### Density of states near the Fermi level and maximum shift of a host atom for a set of nitrogen vacancies in crystals that contain nitrogen

This table lists 12 nitrogen vacancies in crystals that contain nitrogen with their density of states near the Fermi level and maximum shift of a host atom. All values were calculated with PBE in VASP.

```
crystal,crystal structure,defect,DOS within 0.4 eV of the Fermi level (states/eV per atom),max. shift of a host atom (Å)
Ta2N,P-31m,"N vacancy (site 1 of 2), cell of 26 atoms",0.479,0.02
HfN,rock salt,"N vacancy, cell of 31 atoms",0.328,0.03
TaNbN2,P-3m1,"N vacancy (next to 6 Nb), +1.2% biaxial strain in the (0001) plane, cell of 31 atoms",0.348,0.04
ZrHf4N5,R-3m,"N vacancy (site 3 of 3), cell of 29 atoms",0.324,0.05
Zr2Hf2N3,R3m,"N vacancy (next to 6 Zr), cell of 27 atoms",0.484,0.06
NbMoN2,P3m1,"N vacancy (site 1 of 4), cell of 31 atoms",0.365,0.07
ZrHfTiN3,P3m1,"N vacancy (next to 3 Hf and 3 Ti), cell of 23 atoms",0.398,0.08
WMoN2,Pmm2,"N vacancy (next to 4 Mo and 2 W), cell of 31 atoms",0.466,0.08
Hf4C3N,Pm-3m,"N vacancy, cell of 31 atoms",0.213,0.08
ZrHfTi2N4,R-3m,"N vacancy (next to 3 Hf and 3 Ti), cell of 31 atoms",0.399,0.09
Ti2NbN3,I4/mmm,"N vacancy (next to 4 Nb and 2 Ti), cell of 29 atoms",0.457,0.09
HfTi4N5,I4/m,"N vacancy (next to 1 Hf and 5 Ti), cell of 29 atoms",0.452,0.12
```

The largest maximum shift of a host atom in the table belongs to the N vacancy in HfTi4N5, at 0.12 Å, and the smallest to the N vacancy in Ta2N, at 0.02 Å. Sorting the entries by maximum shift of a host atom does not put them in any recognisable order of density of states near the Fermi level. For the crystals that contain titanium, 4 in number, the mean maximum shift of a host atom is 0.10 Å. The rest come to 0.05 Å.